## Crystals that contain nitrogen: density, formation energy and volume per atom

Here, 12 crystals that contain nitrogen are listed with their density, formation energy and volume per atom. Each value was computed with r2SCAN in the unnamed code.

```
crystal	density (g/cm³)	formation energy (eV/atom)	volume per atom (Å³)
HfTi4N5 (R-3m)	7.36	-1.915	9.9
WMoN2 (R3)	12.77	-0.377	10.0
W3MoN4 (Pmn2_1)	14.38	-0.231	10.2
YNbN2 (P6_3/mmc)	7.16	-1.659	12.2
Ga3InN4 (P-43m)	6.39	-0.460	12.3
V8N (P4_2/mnm)	6.28	-0.388	12.4
Zr6C5N (C2/m)	6.66	-1.251	12.9
YGa2N3 (P2_1/m)	5.76	-0.739	13.0
Y2Al2GaInN6 (P1)	5.12	-1.204	13.5
In6PN5 (P3m1)	6.42	-0.051	17.0
Sr3Mg3N4 (P2/m)	3.55	-0.685	18.3
In3As2N (Cmc2_1)	6.05	-0.222	23.3
```

- The columns for density and volume per atom show a trend. The volume per atom mostly decreases as the density increases.
- Comparing W3MoN4 and HfTi4N5 shows an exception. The density is higher for W3MoN4 (14.38 g/cm³) than for HfTi4N5 (7.36 g/cm³). The volume per atom, however, is larger for W3MoN4 (10.2 Å³) than for HfTi4N5 (9.9 Å³).
- Why is W3MoN4 denser than HfTi4N5, even with its larger volume per atom? The answer lies in the atomic masses. On average the atoms of W3MoN4 weigh 88 u. Those of HfTi4N5 weigh 44 u. The heavier atoms outweigh the extra volume.
- Among these crystals, the density is highest for W3MoN4, with 14.38 g/cm³. It is lowest for Sr3Mg3N4, with 3.55 g/cm³.